# Crystals of the CsCl type: calculated volumes per atom

This table holds the volumes per atom that I calculated for 15 crystals of the CsCl type. The calculations were done with r2SCAN in VASP 6.6.1. Unlike the other values, the mean atomic mass follows from the formula alone.

```
crystal  mean atomic mass (u)  volume per atom (Å³)
TbTl                      182                  27.4
AuSb                      159                  22.3
YHg                       145                  25.4
PbSe                      143                  26.8
YbPd                      140                  20.9
FePt                      125                  14.2
PbO                       112                  16.1
BBi                       110                  19.1
LuBe                       92                  18.3
PdGe                       90                  15.5
MnAs                       65                  16.6
BePd                       58                  11.2
ZrC                        52                  12.4
SiGe                       50                  16.5
TiO                        32                   9.1
```

- The mean atomic mass and the volume per atom tend to rise together: a higher mean atomic mass usually comes with a larger volume per atom.
- FePt and MnAs are an exception. FePt has the higher mean atomic mass (125 u against 65 u). Yet its volume per atom is smaller, at 14.2 Å³ against 16.6 Å³.
- Likewise, AuSb does not follow the tendency when compared with PbSe. With 159 u it has the higher mean atomic mass (against 143 u for PbSe), while its volume per atom is smaller than that of PbSe, at 22.3 Å³ versus 26.8 Å³.
- I find the largest volume per atom for TbTl (27.4 Å³) and the smallest for TiO (9.1 Å³).